The table below lists the effective hole mass and band gap of 10 crystals that contain oxygen, calculated with PBE in VASP 6.6.1.

| crystal | structure | hole mass (mₑ) | band gap (eV) |
|---|---|---|---|
| CaZn5O6 | P31m | 0.72 | 1.19 |
| NbAlSn2O6 | P4/mmm | 0.36 | 0.59 |
| ZrTiSn2O6 | P4/mmm | 0.37 | 1.20 |
| Al3FeO6 | R3 | 1.98 | 0.75 |
| SrAg4PbO4 | C2 | 1.40 | 1.82 |
| KZn4PO3 | P-6m2 | 0.27 | 0.48 |
| HfPb4O6 | R-3c | 0.84 | 1.57 |
| Si3SnO8 | P3m1 | 2.18 | 3.06 |
| HfTi3O8 | C2/m | 2.91 | 1.92 |
| ZrHfGe2O8 | Pmmm | 2.08 | 0.95 |

The band gap is largest for Si3SnO8, where it reaches 3.06 eV, and smallest for KZn4PO3, where it comes to 0.48 eV. In most cases, a crystal with a larger band gap also has a larger effective hole mass, though this should be read as a tendency rather than a strict rule. ZrTiSn2O6 is one case that doesn't fit. Its band gap of 1.20 eV is larger than the 0.75 eV of Al3FeO6. Its effective hole mass of 0.37 mₑ is smaller than the 1.98 mₑ of Al3FeO6.